For 10 crystals of space group P6/mmm, we calculated the bulk modulus and elastic constant C33 with PET-MAD-S 1.6 in UPET, and the results are listed in the table.

```json
[
  {"crystal": "YMg2", "bulk modulus (GPa)": 34.41, "C33 (GPa)": 51.24},
  {"crystal": "NaAlGa3", "bulk modulus (GPa)": 45.77, "C33 (GPa)": 76.55},
  {"crystal": "Sc2Hf2Al3", "bulk modulus (GPa)": 79.72, "C33 (GPa)": 137.57},
  {"crystal": "YSi2", "bulk modulus (GPa)": 81.41, "C33 (GPa)": 149.44},
  {"crystal": "HfAl2", "bulk modulus (GPa)": 118.24, "C33 (GPa)": 216.16},
  {"crystal": "NbB2", "bulk modulus (GPa)": 198.18, "C33 (GPa)": 282.36},
  {"crystal": "YB2", "bulk modulus (GPa)": 137.84, "C33 (GPa)": 305.18},
  {"crystal": "Ta4Cu3", "bulk modulus (GPa)": 175.48, "C33 (GPa)": 312.51},
  {"crystal": "TaB2", "bulk modulus (GPa)": 250.38, "C33 (GPa)": 405.16},
  {"crystal": "WO3", "bulk modulus (GPa)": 170.06, "C33 (GPa)": 527.02}
]
```

The highest bulk modulus in the table belongs to TaB2, at 250.38 GPa, and the lowest to YMg2, at 34.41 GPa. A higher bulk modulus usually goes with a higher elastic constant C33 in this table. This is a tendency, and it has exceptions. NbB2 and WO3 run against this: NbB2 has the higher bulk modulus (198.18 GPa against 170.06 GPa), yet its elastic constant C33 is lower (282.36 GPa against 527.02 GPa). It helps to group the crystals. Those that contain boron, 3 in all, have a mean bulk modulus of 195.47 GPa, while the others come to 100.73 GPa.